## Maximum zone-centre phonon frequency without LO shift and mean nearest-neighbour distance of crystals of space group P4/mmm that contain oxygen

Here are 11 crystals of space group P4/mmm that contain oxygen. The columns show maximum zone-centre phonon frequency without LO shift and mean nearest-neighbour distance. These are calculated values. The method is MACE-MPA-0, and the program is MACE.

```
crystal	max. phonon at Γ, no LO shift (cm⁻¹)	mean nearest-neighbour distance (Å)
ZnIn2GeO6	691.07	2.02
Ce2AlRuO6	799.83	2.05
La2VZnO6	645.19	2.08
Sr3Ti2NbO9	578.07	2.14
Ca2TiPbO6	773.20	2.15
ScNbPb2O6	714.82	2.17
Hf2AlAgO6	802.15	2.18
KScHf2O6	855.06	2.18
Ba2ZrRuO6	656.82	2.22
Zr2ZnPbO6	785.93	2.25
CdCoO2	441.06	2.29
```

Among these crystals, KScHf2O6 has the highest maximum zone-centre phonon frequency without LO shift. CdCoO2 has the lowest one. There is no clear trend between the maximum zone-centre phonon frequency without LO shift and the mean nearest-neighbour distance. High and low values are mixed.